**Single layers that contain carbon: band gap, ionisation energy and electron affinity**

Listed here are 6 single layers that contain carbon together with their band gap, ionisation energy and electron affinity, each obtained from a revTPSS calculation in VASP 6.6.1. Before these calculations, the structures were relaxed with PBE.

```
crystal,band gap (eV),ionisation energy (eV),electron affinity (eV)
SiC,2.65,5.05,2.4
Si3GeC4,2.49,5.00,2.5
GeSiC2,2.41,4.96,2.5
SiGe3C4,2.30,4.92,2.6
GeC,2.19,4.88,2.7
B2CS,1.43,4.75,3.3
```

Sorting the crystals by band gap gives exactly the same order as sorting them by ionisation energy, with no exception. Of all entries, B2CS has the lowest ionisation energy at 4.75 eV, and SiC the highest at 5.05 eV.